### Change in volume per atom and distance to the site's neighbours calculated for point defects in crystals that contain cadmium

The change in volume per atom and distance to the site's neighbours of 6 point defects in crystals that contain cadmium, calculated at the PBEsol level with the unnamed code, are listed in the table.

```
crystal    crystal structure                      defect  change in volume (%)  mean distance to neighbours (Å)
Mg2ZnCdO4               P3m1   N-doped, cell of 32 atoms                  -0.4                             2.00
CdSbO3                    R3  In-doped, cell of 40 atoms                   0.0                             2.18
CaCdC2O6                 R-3  Lu-doped, cell of 40 atoms                   1.2                             2.23
CdS                 wurtzite  Ca-doped, cell of 36 atoms                   1.1                             2.66
Cd3As2              P4_2/nmc   S-doped, cell of 40 atoms                   0.1                             2.80
ThCd2                 P6/mmm                    16.7% In                   1.3                             2.92
```

- A larger change in volume per atom is generally accompanied by a larger distance to the site's neighbours, although the trend is not strict.
- This tendency is not followed by Lu-doped CaCdC2O6 and S-doped Cd3As2. Although the change in volume per atom of Lu-doped CaCdC2O6 is larger (1.2 % against 0.1 %), its distance to the site's neighbours of 2.23 Å is smaller than the 2.80 Å of S-doped Cd3As2.
- The mean distance to the site's neighbours is 2.14 Å for the 3 members that contain oxygen and 2.79 Å for the remainder of the set.
- With 2.92 Å, the distance to the site's neighbours of ThCd2 with 16.7% In is the largest in the set. The smallest distance to the site's neighbours, 2.00 Å, is calculated for N-doped Mg2ZnCdO4.